### Crystals that contain hydrogen: minimum direct gaps

The table holds calculated minimum direct gaps. It covers 6 crystals that contain hydrogen. The calculations used G0W0@r2SCAN in VASP. The atomic positions and cells were relaxed with HSE06+D3 before this step. Unlike the other columns, the mean atomic mass follows from the formula.

| crystal | minimum direct gap (eV) | mean atomic mass (u) |
|---|---|---|
| HC5SIO (P2_1/c) | 3.31 | 26.2 |
| H3C5 (P2_1/c) | 4.18 | 7.9 |
| H12C11S (P-1) | 4.61 | 7.3 |
| H2SeC4N (P2_1/c) | 4.87 | 17.9 |
| H2C4SN (P2_1/c) | 5.09 | 12.0 |
| H2C4NO (P2_1/c) | 5.73 | 10.0 |

In this table the mean atomic mass and the minimum direct gap show no clear relation. The minimum direct gap ranges from 3.31 eV for HC5SIO to 5.73 eV for H2C4NO. Crystals that contain nitrogen: 3 entries, mean minimum direct gap 5.23 eV. All others: mean minimum direct gap 4.03 eV.